The table below lists the defect formation energy, maximum shift of a host atom and gap between filled and empty levels of 12 point defects in crystals that contain tellurium, as calculated with r2SCAN in the unnamed code.

```json
[
  {"crystal": "ZnBe2Cd3Te6", "crystal structure": "P1", "defect": "Te vacancy (site 4 of 6), cell of 35 atoms", "defect formation energy (eV)": 3.0, "max. shift of a host atom (Å)": 1.3, "gap between filled and empty levels (eV)": 1.9},
  {"crystal": "MgZn4Te5", "crystal structure": "R3m", "defect": "Te vacancy (site 4 of 5), cell of 29 atoms", "defect formation energy (eV)": 3.3, "max. shift of a host atom (Å)": 1.2, "gap between filled and empty levels (eV)": 1.9},
  {"crystal": "Zn5CdTe6", "crystal structure": "Cm", "defect": "Te vacancy (site 5 of 6), cell of 23 atoms", "defect formation energy (eV)": 3.0, "max. shift of a host atom (Å)": 1.1, "gap between filled and empty levels (eV)": 1.4},
  {"crystal": "Ga2In2Te5S", "crystal structure": "Cm", "defect": "In vacancy (next to 1 S and 3 Te), cell of 29 atoms", "defect formation energy (eV)": 1.9, "max. shift of a host atom (Å)": 1.1, "gap between filled and empty levels (eV)": 0.0},
  {"crystal": "Zn3Cd2Te2S3", "crystal structure": "R3m", "defect": "Te vacancy (site 2 of 2), cell of 29 atoms", "defect formation energy (eV)": 3.2, "max. shift of a host atom (Å)": 1.0, "gap between filled and empty levels (eV)": 1.2},
  {"crystal": "Zn2Cd3TeSe4", "crystal structure": "Imm2", "defect": "Cd vacancy (next to 2 Se and 2 Te), cell of 29 atoms", "defect formation energy (eV)": 2.4, "max. shift of a host atom (Å)": 0.9, "gap between filled and empty levels (eV)": 1.0},
  {"crystal": "MgTe", "crystal structure": "NiAs type", "defect": "O interstitial, cell of 49 atoms", "defect formation energy (eV)": -1.6, "max. shift of a host atom (Å)": 0.8, "gap between filled and empty levels (eV)": 1.6},
  {"crystal": "MgZn6Te2Se5", "crystal structure": "R3m", "defect": "Te vacancy (next to 4 Zn), cell of 41 atoms", "defect formation energy (eV)": 3.1, "max. shift of a host atom (Å)": 0.7, "gap between filled and empty levels (eV)": 0.7},
  {"crystal": "Pb4TeS3", "crystal structure": "Amm2", "defect": "Te vacancy, cell of 31 atoms", "defect formation energy (eV)": 2.1, "max. shift of a host atom (Å)": 0.4, "gap between filled and empty levels (eV)": 0.2},
  {"crystal": "CdAg2GeTe4", "crystal structure": "I-4", "defect": "Ge-on-Cd antisite, cell of 32 atoms", "defect formation energy (eV)": 1.8, "max. shift of a host atom (Å)": 0.4, "gap between filled and empty levels (eV)": 0.2},
  {"crystal": "Cu3TeS3Cl", "crystal structure": "R3m", "defect": "Cu vacancy, cell of 31 atoms", "defect formation energy (eV)": 0.6, "max. shift of a host atom (Å)": 0.1, "gap between filled and empty levels (eV)": 0.0},
  {"crystal": "MgAg2GeTe4", "crystal structure": "I-42m", "defect": "Mg-on-Ag antisite, cell of 32 atoms", "defect formation energy (eV)": -1.2, "max. shift of a host atom (Å)": 0.1, "gap between filled and empty levels (eV)": 0.0}
]
```

Grouping the table, we obtain a mean gap between filled and empty levels of 1.3 eV for the 6 crystals that contain zinc and of 0.3 eV for all others. A larger maximum shift of a host atom is generally accompanied by a larger gap between filled and empty levels in this table. Consider, as a counterexample, the In vacancy in Ga2In2Te5S and the Te vacancy in MgZn6Te2Se5. The maximum shift of a host atom is 1.1 Å for the In vacancy in Ga2In2Te5S and 0.7 Å for the Te vacancy in MgZn6Te2Se5, whereas the gap between filled and empty levels is 0.0 eV and 0.7 eV, so the gap between filled and empty levels of the In vacancy in Ga2In2Te5S is smaller despite its larger maximum shift of a host atom. The defect energies are for neutral defects, with atoms exchanged with the pure elements.